Point defects in crystals that contain chlorine: calculated maximum atomic spin moment, defect formation energy and maximum gap near the Fermi level

Using CP2K at the PBE level, I obtained the maximum atomic spin moment, defect formation energy and maximum gap near the Fermi level for 13 point defects in crystals that contain chlorine, as tabulated below.

```
crystal      crystal structure                                                                  defect  max. spin moment of an atom (μB)  defect formation energy (eV)  max. gap near the Fermi level (eV)
BaCl2                     Pnma                             Cl vacancy (12-fold site), cell of 23 atoms                               0.3                         0.424                               4.005
Y4AsClO4                  P2/m                               Y vacancy (site 2 of 2), cell of 29 atoms                               0.4                         6.082                               0.955
LiPdClO6                  P312                                        H interstitial, cell of 28 atoms                               0.2                        -1.367                               0.278
Ca3PCl3                  Pm-3m                                            Cl vacancy, cell of 27 atoms                               0.3                         4.557                               1.207
KCl                       Immm     Cl vacancy, −1% biaxial strain in the (110) plane, cell of 31 atoms                               0.2                         4.656                               4.080
Na4Li2MnCl8             I4/mmm                                     Na-on-Li antisite, cell of 30 atoms                               4.8                        -0.123                               2.669
CsK3Cl4                  Pm-3m                              Cl vacancy (next to 6 K), cell of 31 atoms                               0.2                         4.523                               3.654
NaLiBrCl                   R3m                                            Li vacancy, cell of 27 atoms                               0.2                         4.212                               4.476
K2NaCl3                  P-3m1                                        H interstitial, cell of 25 atoms                               0.7                         2.582                               2.357
Cs3Sb2Cl9                 P321                                            Sb vacancy, cell of 27 atoms                               0.5                         4.693                               1.947
Na4BrCl3                  Immm  Br vacancy, −0.75% biaxial strain in the (100) plane, cell of 31 atoms                               0.2                         4.105                               3.404
Cs2SnCl6                 Fm-3m                                            Cs vacancy, cell of 35 atoms                               0.0                         5.689                               2.592
LaCl3                   P6_3/m                                            Cl vacancy, cell of 23 atoms                               0.4                         0.612                               3.779
```

I find the highest defect formation energy for the Y vacancy in Y4AsClO4 and the lowest for the H interstitial in LiPdClO6, at 6.082 eV and -1.367 eV respectively. Sorting the crystals by maximum atomic spin moment reveals no clear pattern in the defect formation energy. Averaged over the 3 crystals that contain lithium, the defect formation energy is 0.907 eV. The remaining crystals average 3.792 eV.

The energies I report are for neutral defects, where the exchanged atoms come from or go to the pure elements.